### Computed minimum direct gap and effective electron mass: crystals that contain hafnium

The minimum direct gap and effective electron mass shown here for 12 crystals that contain hafnium are calculated values. VASP was used, with mBJ as the method. The calculations were done on structures that had previously been relaxed with PBE. The mean atomic mass is derived from the formula of each crystal rather than calculated.

```
crystal              minimum direct gap (eV)  mean atomic mass (u)  electron mass (mₑ)
Hf3Ge3N8 (Imm2)                        2.026                 61.82                0.27
Zr2HfGeO8 (Pmm2)                       2.238                 46.80                0.49
HfSi2SnO8 (I-4m2)                      4.245                 40.11                0.51
HfSi3C4 (P3m1)                         1.578                 38.85                0.54
HfSnO4 (P2/c)                          4.812                 60.20                0.62
Ba3Zr2HfO9 (P4/mmm)                    4.454                 61.13                0.64
HfSiC2 (P6_3mc)                        1.880                 57.65                0.65
HfO2 (rutile)                          5.596                 70.16                0.88
ZrHfO4 (Cmmm)                          4.634                 55.62                0.95
Zr3HfO8 (Amm2)                         5.161                 48.35                1.12
Hf2GeO6 (C2)                           7.092                 58.40                1.30
Zr3Hf2O10 (R-3m)                       4.952                 52.71                1.40
```

- Crystals with a larger effective electron mass tend to have a larger minimum direct gap as well.
- HfSiC2 and HfSi2SnO8 go against this. Although the effective electron mass of HfSiC2 (0.65 mₑ) is larger than that of HfSi2SnO8 (0.51 mₑ), a smaller minimum direct gap is obtained for HfSiC2: 1.880 eV against 4.245 eV.
- Another exception is given by HfSi3C4 and Hf3Ge3N8. The larger effective electron mass is found for HfSi3C4 (0.54 mₑ against 0.27 mₑ), but its minimum direct gap of 1.578 eV is smaller than the 2.026 eV of Hf3Ge3N8.
- Although the effective electron mass is nearly the same for Ba3Zr2HfO9 (0.64 mₑ) and HfSiC2 (0.65 mₑ), their minimum direct gap is not: 4.454 eV for Ba3Zr2HfO9, 1.880 eV for HfSiC2.